A look at elastic constant C11, volume per atom, elastic constant C44 and elastic constant C12 in crystals that contain nitrogen

What follows are the calculated elastic constant C11, volume per atom, elastic constant C44 and elastic constant C12 of 8 crystals that contain nitrogen. The method was SevenNet-0, and the program was SevenNet 0.13.0.

```
crystal             C11 (GPa)  volume per atom (Å³)  C44 (GPa)  C12 (GPa)
AlGa4As4N (R3m)            67                 21.38         22         94
ScAl2GaN4 (P3m1)          291                 11.83         65        124
Sc2AlGaN4 (P4/mmm)        434                 10.44        138        128
ZrPbN2 (R-3m)             271                 15.23         32        135
Ni2Cu2N (P4/mmm)          329                 10.67         37        154
TiNbCrN3 (P3m1)           285                  9.88         66        212
Ta4NbVN6 (P-6)            338                 11.37         86        254
Nb2CN (P4/mmm)            455                 11.19         75        324
```

In most cases, the crystals with the higher elastic constant C11 also show the higher elastic constant C44. Compare Ni2Cu2N with TiNbCrN3. The elastic constant C11 is 329 GPa for Ni2Cu2N and 285 GPa for TiNbCrN3. The elastic constant C44 is 37 GPa for Ni2Cu2N and 66 GPa for TiNbCrN3. So Ni2Cu2N has the higher elastic constant C11 but the lower elastic constant C44. Of all the crystals here, Sc2AlGaN4 has the highest elastic constant C44, at 138 GPa. AlGa4As4N has the lowest, at 22 GPa.